Results for crystals of space group P-31m that contain nitrogen: lattice parameter a, density and formation energy

Calculations with PBEsol in Quantum ESPRESSO 7.5 gave the lattice parameter a, density and formation energy shown below for 6 crystals of space group P-31m that contain nitrogen.

| crystal | a (Å) | density (g/cm³) | formation energy (eV/atom) |
|---|---|---|---|
| V2N | 4.85 | 6.3 | -1.15 |
| Nb6C5N | 5.32 | 8.0 | -0.69 |
| Nb2N | 5.26 | 8.4 | -1.10 |
| Mo2N | 5.10 | 9.5 | -0.45 |
| Ta2N | 5.26 | 15.9 | -1.07 |
| W2N | 5.13 | 17.4 | -0.18 |

In this table, the lattice parameter a and the formation energy show no clear relation. The extremes of lattice parameter a are 5.32 Å for Nb6C5N and 4.85 Å for V2N.